Here are 8 crystals that contain sulfur with their volume per atom, band gap and density of states near the Fermi level. The values were calculated with LDA, using VASP. The mean atomic mass column did not need any calculation, since it comes straight from the chemical formula.

```
crystal           volume per atom (Å³)  band gap (eV)  DOS within 0.2 eV of the Fermi level (states/eV per atom)  mean atomic mass (u)
NbSeS (P-6m2)                     19.7          0.000                                                        0.9                 67.98
VS2 (CdI2 type)                   15.5          0.000                                                        0.6                 38.35
VCoS4 (Cmmm)                      15.3          0.000                                                        0.6                 39.69
LiVS2 (P-3m1)                     13.8          0.000                                                        0.4                 30.50
Hg3TeS2 (I4/mmm)                  22.4          0.000                                                        0.4                132.25
TaWSeS3 (P3m1)                    18.3          0.000                                                        0.4                 89.99
GeSeS (P-3m1)                     20.3          0.000                                                        0.2                 61.22
BePbSeS (Pmm2)                    23.2          0.000                                                        0.1                 81.81
```

The volume per atom ranges from 13.8 Å³ for LiVS2 up to 23.2 Å³ for BePbSeS. There is a tendency for a larger volume per atom to go with a higher mean atomic mass. It is a tendency, not a strict rule. An example that does not fit is GeSeS, whose volume per atom of 20.3 Å³ is larger than the 18.3 Å³ of TaWSeS3, while its mean atomic mass, at 61.22 u, is lower than the 89.99 u of TaWSeS3. Keep in mind that LDA tends to underestimate volumes a little, which makes the densities slightly too high.